### Substitution energy, distance to the site's neighbours, density of states near the Fermi level and change in volume per atom of point defects in crystals that contain niobium

We calculated the substitution energy, distance to the site's neighbours, density of states near the Fermi level and change in volume per atom of 11 point defects in crystals that contain niobium with HSE06, using the unnamed code, and collected the results in the table below.

```
crystal   crystal structure                      defect  substitution energy (eV)  mean distance to neighbours (Å)  DOS within 0.4 eV of the Fermi level (states/eV per atom)  change in volume (%)
Nb3In                 Pm-3n  Ga-doped, cell of 32 atoms                     -0.83                             2.87                                                       1.02                -0.904
Nb3Pt                 Pm-3n  Ni-doped, cell of 32 atoms                      1.82                             2.83                                                       0.84                -0.666
Nb2Ni                I4/mcm  Zr-doped, cell of 24 atoms                     -0.09                             3.01                                                       0.79                 0.991
NbCr2           cubic Laves  Sb-doped, cell of 24 atoms                     -1.41                             2.61                                                       0.61                 2.725
Nb4WMo3              P4/mmm  Mn-doped, cell of 32 atoms                      1.82                             2.73                                                       0.57                -0.731
NbS               NiAs type  Cl-doped, cell of 36 atoms                      2.07                             2.67                                                       0.51                 0.735
Nb2GaC             P6_3/mmc  Sn-doped, cell of 32 atoms                      0.47                             3.01                                                       0.32                 1.157
NbC               rock salt  Bi-doped, cell of 32 atoms                      7.82                             2.33                                                       0.26                 2.887
NbAl5Ni2             I4/mmm  Co-doped, cell of 32 atoms                      0.63                             2.55                                                       0.21                -0.356
Nb4O5              P4_2/nmc   N-doped, cell of 36 atoms                      2.97                             2.12                                                       0.20                -0.228
NbN                 WC type  Li-doped, cell of 36 atoms                      2.83                             2.28                                                       0.13                -0.782
```

There is a clear tendency here. Where the density of states near the Fermi level is higher, the distance to the site's neighbours is usually larger too. Sb-doped NbCr2 and Sn-doped Nb2GaC go against this. Sb-doped NbCr2 has the higher density of states near the Fermi level (0.61 states/eV per atom against 0.32 states/eV per atom), yet its distance to the site's neighbours is smaller (2.61 Å against 3.01 Å).